For 7 crystals of space group R3m that contain nitrogen, the table gives the minimum optical phonon frequency and volume per atom that UPET yields at the PET-OMat-S level.

| crystal | min. optical phonon at Γ (cm⁻¹) | volume per atom (Å³) |
|---|---|---|
| ZrCrCN | 151 | 10.8 |
| HfNb4C2N3 | 82 | 11.4 |
| CdSiN2 | 113 | 12.5 |
| Sc4GaN5 | 65 | 14.1 |
| Ge3N2 | −78 | 14.2 |
| Li2Cd2AsN | 70 | 17.0 |
| Ga4InSb3N2 | 20 | 23.1 |

At 23.1 Å³, the volume per atom of Ga4InSb3N2 exceeds that of every other crystal here, and at 10.8 Å³, the volume per atom of ZrCrCN falls below all the rest. Crystals with a larger volume per atom mostly have a lower minimum optical phonon frequency. An exception is CdSiN2, whose volume per atom of 12.5 Å³ is larger than that of HfNb4C2N3 (11.4 Å³), while its minimum optical phonon frequency, 113 cm⁻¹, is higher than that of HfNb4C2N3, 82 cm⁻¹. A volume per atom of 14.1 Å³ for Sc4GaN5 and 14.2 Å³ for Ge3N2 puts the two close together, but the minimum optical phonon frequency sets them apart: 65 cm⁻¹ against −78 cm⁻¹. Negative numbers in the phonon table mark imaginary frequencies. Where one appears, the structure is not stable in the form given.